The table below collects the shear modulus and mean nearest-neighbour distance of 9 crystals of three elements, all of them calculated with PET-OMat-S in UPET.

| crystal | structure | shear modulus (GPa) | mean nearest-neighbour distance (Å) |
|---|---|---|---|
| NiAu5Sn6 | R-3 | 16.3 | 2.729 |
| NaBiSe2 | Imma | 21.5 | 2.967 |
| Al3BiAs2 | I-4m2 | 32.4 | 2.554 |
| TiAl2Pt | P4/mmm | 52.1 | 2.703 |
| Pd3PtSi4 | Cmc2_1 | 57.6 | 2.447 |
| Ta2NbP3 | P-3m1 | 72.3 | 2.527 |
| CoPt3Si4 | Cmc2_1 | 75.6 | 2.358 |
| Al6CoRh5 | Cmmm | 91.0 | 2.555 |
| AlMo2N3 | R32 | 110.7 | 2.089 |

Comparing the mean nearest-neighbour distance with the shear modulus, one finds that a larger mean nearest-neighbour distance goes with a lower shear modulus in most of the table. The tendency does not hold everywhere. Compared with Pd3PtSi4, Al6CoRh5 has the larger mean nearest-neighbour distance (2.555 Å against 2.447 Å) but a shear modulus that is higher, 91.0 GPa against 57.6 GPa. Al3BiAs2 and Al6CoRh5 have nearly the same mean nearest-neighbour distance, 2.554 Å and 2.555 Å, but their shear moduli differ clearly, at 32.4 GPa and 91.0 GPa. The highest shear modulus in the table belongs to AlMo2N3 and the lowest to NiAu5Sn6, the two values being 110.7 GPa and 16.3 GPa.